**A table of change in volume per atom, substitution energy and distance to the site's neighbours for oxygen-doped crystals that contain nitrogen**

Every value in the table below is a calculated one: Quantum ESPRESSO was used with PBE to obtain the change in volume per atom, substitution energy and distance to the site's neighbours of 14 oxygen-doped crystals that contain nitrogen.

| crystal | crystal structure | defect | change in volume (%) | substitution energy (eV) | mean distance to neighbours (Å) |
|---|---|---|---|---|---|
| Zr4C3N | R-3m | O-doped, cell of 32 atoms | 0.153 | -1.9 | 2.402 |
| Si2GeN4 | Pm | O-doped, cell of 28 atoms | 1.315 | -0.1 | 1.886 |
| Ti3CN2 | P-3m1 | O-doped, cell of 24 atoms | 0.394 | -1.7 | 2.213 |
| Na5C3N6 | Im-3m | O-doped, cell of 28 atoms | 0.564 | 3.3 | 1.265 |
| ZnGeN2 | R3m | O-doped, cell of 28 atoms | 1.913 | -1.2 | 2.122 |
| GaN | zinc blende | O-doped, cell of 32 atoms | 1.425 | -0.9 | 2.057 |
| HfTiN2 | P4/mmm | O-doped, cell of 32 atoms | 0.192 | -1.3 | 2.297 |
| Zr3Sn3N8 | R-3m | O-doped, cell of 28 atoms | 0.796 | -2.0 | 2.258 |
| ZrTi3N4 | Cmmm | O-doped, cell of 32 atoms | 0.308 | -1.7 | 2.270 |
| Ti3Al2MoN2 | P3m1 | O-doped, cell of 32 atoms | -0.127 | -1.2 | 2.121 |
| V3CN2 | P-3m1 | O-doped, cell of 24 atoms | 0.539 | -2.8 | 2.204 |
| Zr4CN3 | Cmmm | O-doped, cell of 32 atoms | 0.145 | -1.8 | 2.384 |
| YSc4N5 | R-3m | O-doped, cell of 30 atoms | -0.294 | -3.2 | 2.326 |
| TaMoN2 | P6_3/mmc | O-doped, cell of 32 atoms | 0.380 | -1.1 | 2.283 |

O-doped Na5C3N6 stands out with the highest substitution energy in the table (3.3 eV), while the lowest substitution energy belongs to O-doped YSc4N5 (-3.2 eV). As a rule, though not without exceptions, the crystals whose substitution energy is higher have a smaller distance to the site's neighbours. Not every pair follows this pattern. Compare O-doped HfTiN2 and O-doped V3CN2: O-doped HfTiN2 has the higher substitution energy, -1.3 eV to -2.8 eV, and still its distance to the site's neighbours, 2.297 Å, is larger than the 2.204 Å of O-doped V3CN2. The defects are taken as neutral. Their energies are given for atoms exchanged with the pure elements.